Calculated band gaps of crystals of space group R3m that contain selenium

Calculations with HSE06 in VASP were carried out for 12 crystals of space group R3m that contain selenium, and the resulting band gaps are tabulated below. Prior to these calculations, each crystal structure was relaxed with r2SCAN. The mean atomic mass is not a result of the calculations but follows directly from the chemical formula.

```
crystal     mean atomic mass (u)  band gap (eV)
Mg2SeS                      39.9           3.76
Zn3BeSeS3                   47.5           3.54
MgZnSe2                     61.9           2.75
Cd5Se4S                     91.0           1.54
ZnCd4Te4Se                 110.4           1.27
ZnCd3Te3Se                 108.0           1.23
Zn5TeSeS3                   63.0           1.23
Cd4Te2SeS                  102.0           0.91
Cd5TeSeS3                   86.5           0.66
GeSn4Te4Se                 113.7           0.51
Hg4PbTe4Se                 159.9           0.17
Hg5TeSeS3                  130.6           0.00
```

A tendency can be seen in the table: where the band gap is larger, the mean atomic mass is usually lower. An exception to this is found in ZnCd4Te4Se and Cd5TeSeS3. The band gap of ZnCd4Te4Se is larger (1.27 eV against 0.66 eV), yet its mean atomic mass is higher, at 110.4 u compared with 86.5 u. Likewise, the tendency is not followed by Cd5Se4S and Zn5TeSeS3. For Cd5Se4S, a band gap of 1.54 eV is found, against 1.23 eV for Zn5TeSeS3, while the mean atomic mass of Cd5Se4S (91.0 u) is higher than that of Zn5TeSeS3 (63.0 u). If one element is taken down its group as in Zn5TeSeS3 1.23 eV, Cd5TeSeS3 0.66 eV, Hg5TeSeS3 0.00 eV, each step is accompanied by a fall in band gap. Of the crystals listed, Mg2SeS has the largest band gap (3.76 eV), while Hg5TeSeS3 has the smallest band gap (0.00 eV).